We calculated the gap between filled and empty levels and change in volume per atom of 15 arsenic-doped crystals that contain antimony with PBEsol. The runs were done in VASP 6.6.1. The table below collects the results.

| crystal | crystal structure | defect | gap between filled and empty levels (eV) | change in volume (%) |
|---|---|---|---|---|
| KBi2SbO6 | R3 | As-doped, cell of 40 atoms | 2.555 | -1.6 |
| Cs3Sb2Cl9 | P321 | As-doped, cell of 28 atoms | 2.210 | -2.3 |
| CdSb2O6 | P-31m | As-doped, cell of 27 atoms | 1.539 | -2.2 |
| AlSb | zinc blende | As-doped, cell of 32 atoms | 1.092 | -1.5 |
| CsRbAgSbCl6 | F-43m | As-doped, cell of 40 atoms | 0.926 | -1.8 |
| Al3InSb4 | P-43m | As-doped, cell of 32 atoms | 0.803 | -1.4 |
| Ca3SbN | Pm-3m | As-doped, cell of 35 atoms | 0.357 | -0.9 |
| Al5In3Sb8 | Pm | As-doped, cell of 32 atoms | 0.221 | -1.4 |
| AlGa3Sb4 | Amm2 | As-doped, cell of 32 atoms | 0.015 | -1.2 |
| InSb | zinc blende | As-doped, cell of 32 atoms | 0.000 | -1.3 |
| In2SbP | P-4m2 | As-doped, cell of 32 atoms | 0.000 | -1.2 |
| K3SbTe4 | I-43m | As-doped, cell of 32 atoms | 0.000 | -1.4 |
| AlGaInSb3 | P3m1 | As-doped, cell of 24 atoms | 0.000 | -1.8 |
| CuSbS2 | Pnma | As-doped, cell of 32 atoms | 0.000 | 2.3 |
| GaInSbP | P3m1 | As-doped, cell of 32 atoms | 0.000 | 0.7 |

We separate the 3 crystals that contain gallium from the rest. Their mean gap between filled and empty levels is 0.005 eV, against 0.809 eV for the others. We observe an inverse trend between the change in volume per atom and the gap between filled and empty levels. Exceptions may occur. The trend does not hold for As-doped Ca3SbN and As-doped AlGaInSb3. As-doped Ca3SbN has a change in volume per atom of -0.9 %, which is larger than the -1.8 % of As-doped AlGaInSb3. Its gap between filled and empty levels of 0.357 eV is still larger than the 0.000 eV of As-doped AlGaInSb3.